### Crystals that contain silver: Poisson's ratio, effective electron mass and Young's modulus

Tabulated are calculated Poisson's ratio, effective electron mass and Young's modulus (N12, VASP 6.6.1) for 6 crystals that contain silver.

```json
[
  {"crystal": "Ca2InAgSe4", "structure": "I-42m", "Poisson's ratio": 0.44, "electron mass (mₑ)": 0.22, "Young's modulus (GPa)": 14},
  {"crystal": "CaMgInAgSe4", "structure": "I-4", "Poisson's ratio": 0.39, "electron mass (mₑ)": 0.18, "Young's modulus (GPa)": 29},
  {"crystal": "Mg2InAgSe4", "structure": "I-42m", "Poisson's ratio": 0.35, "electron mass (mₑ)": 0.14, "Young's modulus (GPa)": 42},
  {"crystal": "AlCd2AgSe4", "structure": "I-42m", "Poisson's ratio": 0.35, "electron mass (mₑ)": 0.10, "Young's modulus (GPa)": 48},
  {"crystal": "LiGa2AgSe4", "structure": "I-4", "Poisson's ratio": 0.32, "electron mass (mₑ)": 0.15, "Young's modulus (GPa)": 50},
  {"crystal": "AlAgSiS4", "structure": "I-4", "Poisson's ratio": 0.29, "electron mass (mₑ)": 0.43, "Young's modulus (GPa)": 53}
]
```

A higher Young's modulus tends to go with a lower Poisson's ratio.